### Elastic constant C11, lattice parameter a and bulk modulus of crystals of the ReO3 type

We calculated the elastic constant C11, lattice parameter a and bulk modulus of 11 crystals of the ReO3 type with PBE, using CP2K, and the results are collected in the table. The column for mean atomic mass is determined by the formula alone, not by the calculations.

| crystal | C11 (GPa) | a (Å) | bulk modulus (GPa) | mean atomic mass (u) |
|---|---|---|---|---|
| YH3 | 112.3 | 4.201 | 40.53 | 22.98 |
| MoO3 | 537.3 | 3.831 | 208.70 | 35.99 |
| TcO3 | 540.2 | 3.771 | 212.16 | 36.25 |
| YF3 | 192.1 | 4.377 | 73.03 | 36.48 |
| YCl3 | 97.4 | 5.271 | 36.53 | 48.81 |
| WO3 | 622.7 | 3.808 | 234.80 | 57.96 |
| ReO3 | 637.5 | 3.760 | 244.84 | 58.55 |
| OsO3 | 589.8 | 3.749 | 235.16 | 59.56 |
| WS3 | 227.7 | 4.669 | 99.08 | 70.00 |
| YBr3 | 77.7 | 5.575 | 29.83 | 82.15 |
| WSe3 | 171.7 | 4.944 | 76.42 | 105.19 |

On the whole, crystals with a larger lattice parameter a have a lower bulk modulus, though there are exceptions. The tendency does not always hold. For WS3 the lattice parameter a is 4.669 Å, for YH3 it is 4.201 Å. The bulk modulus of WS3 is 99.08 GPa, which is higher than the 40.53 GPa of YH3. Among the crystals, 5 contain oxygen. Their mean lattice parameter a is 3.784 Å, whereas that of the others is 4.840 Å. If we change only one element and move it down its group, the lattice parameter a rises at each step: WO3 3.808 Å, WS3 4.669 Å, WSe3 4.944 Å.